Worked example: densities of states near the Fermi level of crystals of three elements

Consider the 15 crystals of three elements in the table below, whose densities of states near the Fermi level have been obtained from LDA (VWN) calculations run in FLEUR. Before these calculations, the structures were relaxed with r2SCAN, a different method. The mean atomic mass is simply obtained from the formula of each crystal, not from the calculations.

| crystal | DOS within 0.2 eV of the Fermi level (states/eV per atom) | mean atomic mass (u) |
|---|---|---|
| LaYSb2 (P4/mmm) | 0.131 | 117.83 |
| TaW2Si6 (C2/m) | 0.243 | 79.68 |
| Al2RhRu (Heusler) | 0.302 | 64.49 |
| TaMoSi (P-62m) | 0.364 | 101.66 |
| TaW3Si5 (Cm) | 0.379 | 96.99 |
| Ti2CN (Pnnm) | 0.447 | 30.44 |
| Hf2TaN (Cmmm) | 0.460 | 137.98 |
| HfPt3Si4 (Pm) | 0.491 | 109.51 |
| ZrTiGe (R3m) | 0.543 | 70.57 |
| TaPtGe (P4/nmm) | 0.675 | 149.55 |
| BaRh2As2 (I4/mmm) | 0.697 | 98.60 |
| Zr2Nb4C3 (P-3m1) | 0.839 | 65.57 |
| TaNbCo6 (P-6m2) | 0.975 | 78.43 |
| Ti3Cu5Mo2 (P3m1) | 0.983 | 65.32 |
| Nb6AlSn (Pm-3) | 1.440 | 87.89 |

The density of states near the Fermi level is highest for Nb6AlSn, at 1.440 states/eV per atom, and lowest for LaYSb2, at 0.131 states/eV per atom. No clear connection between the mean atomic mass and the density of states near the Fermi level can be read from these values. Compare Al2RhRu and Zr2Nb4C3. Their mean atomic mass is almost equal (64.49 u and 65.57 u), while the density of states near the Fermi level is 0.302 states/eV per atom for the first and 0.839 states/eV per atom for the second.